**Density, Young's modulus and mean nearest-neighbour distance of crystals of space group P6_3/mmc**

What follows is a table of density, Young's modulus and mean nearest-neighbour distance for 18 crystals of space group P6_3/mmc, computed with PET-OMat-S in UPET. Keep in mind that the mean atomic mass is simply worked out from the formula.

```
crystal  density (g/cm³)  Young's modulus (GPa)  mean atomic mass (u)  mean nearest-neighbour distance (Å)
MgBr2                3.2                   24.1                 61.37                                2.614
Sc2BiP               6.1                   80.3                 82.47                                2.736
CeIrAs              11.0                   54.2                135.75                                2.700
PrCdAu              10.1                   53.8                150.10                                3.011
Co3Ag                9.3                   99.7                 71.17                                2.500
Li2AgP               4.1                   79.1                 38.18                                2.513
InCoNi               9.2                   87.0                 77.48                                2.530
HfCu3               10.5                   74.8                 92.28                                2.645
Mg                   1.8                   42.0                 24.30                                3.177
Li2AuP               6.5                   78.5                 60.46                                2.518
NaNbS2               4.1                  112.8                 45.00                                2.596
MnPtGe              11.6                   84.1                107.55                                2.616
Zr2HfC               8.4                  150.6                 93.24                                2.542
ScInS2               4.1                   66.1                 55.97                                2.741
HfNb4C3              8.7                  188.3                 73.27                                2.330
Zr2VC                6.3                  120.0                 61.35                                2.457
Mn2Mo                9.3                  251.1                 68.61                                2.445
LiTi2                3.5                   85.1                 34.22                                2.660
```

In general, a larger mean nearest-neighbour distance goes with a lower Young's modulus in this table. Compare Sc2BiP with MgBr2: Sc2BiP has the larger mean nearest-neighbour distance, 2.736 Å against 2.614 Å, while its Young's modulus of 80.3 GPa is higher than the 24.1 GPa of MgBr2.

Mn2Mo has the highest Young's modulus here (251.1 GPa), and MgBr2 the lowest (24.1 GPa). The 3 crystals that contain carbon have a mean Young's modulus of 153.0 GPa, the others one of 84.8 GPa. Take Zr2VC and Mn2Mo: almost equal in mean nearest-neighbour distance, at 2.457 Å and 2.445 Å, but clearly apart in Young's modulus, at 120.0 GPa and 251.1 GPa.